# Computed change in volume per atom and gap between filled and empty levels for a set of point defects in crystals that contain calcium

The following table collects change in volume per atom and gap between filled and empty levels for 14 point defects in crystals that contain calcium. These are calculated values, obtained with HSE06 using the unnamed code.

```
crystal    crystal structure                      defect  change in volume (%)  gap between filled and empty levels (eV)
CaSnO3                   R-3  Ga-doped, cell of 40 atoms                 -0.86                                       0.6
CaCuAs              P6_3/mmc  Ge-doped, cell of 24 atoms                  0.68                                       0.0
CaSiO3      cubic perovskite  Se-doped, cell of 40 atoms                  6.39                                       4.0
CaHf2PbO6               Imm2  Sr-doped, cell of 40 atoms                  0.76                                       4.5
CaV2O6                  C2/m  Se-doped, cell of 54 atoms                  0.45                                       2.9
SrCaSb                I4/mmm  Si-doped, cell of 30 atoms                 -1.36                                       0.0
Ca2Ta2O7               Fd-3m  Se-doped, cell of 44 atoms                  3.49                                       3.0
Ca2Nb2O7               Fd-3m  Bi-doped, cell of 44 atoms                  0.57                                       0.0
Ca3As2P                P-62m  Sc-doped, cell of 36 atoms                 -1.60                                       0.0
CaAl2O4               P2_1/m  Hg-doped, cell of 56 atoms                  3.22                                       1.9
SrCa4O5                 C2/m   S-doped, cell of 30 atoms                  4.38                                       4.7
CaGe2O5                  P-1                      10% Se                  8.67                                       3.3
CaF2                fluorite                    12.5% Ba                  5.61                                       9.0
CaPdBN                P4/nmm   O-doped, cell of 32 atoms                 -0.20                                       0.0
```

If we compare the change in volume per atom with the gap between filled and empty levels, we see a general tendency for a larger change in volume per atom to come with a larger gap between filled and empty levels. We should not read too much into this tendency. For Ge-doped CaCuAs the change in volume per atom is 0.68 % and for Ga-doped CaSnO3 it is -0.86 %, so Ge-doped CaCuAs has the larger change in volume per atom. Its gap between filled and empty levels, however, is smaller, at 0.0 eV against 0.6 eV. The change in volume per atom of CaGe2O5 with 10% Se, 8.67 %, is the largest in the table, while that of Sc-doped Ca3As2P, -1.60 %, is the smallest.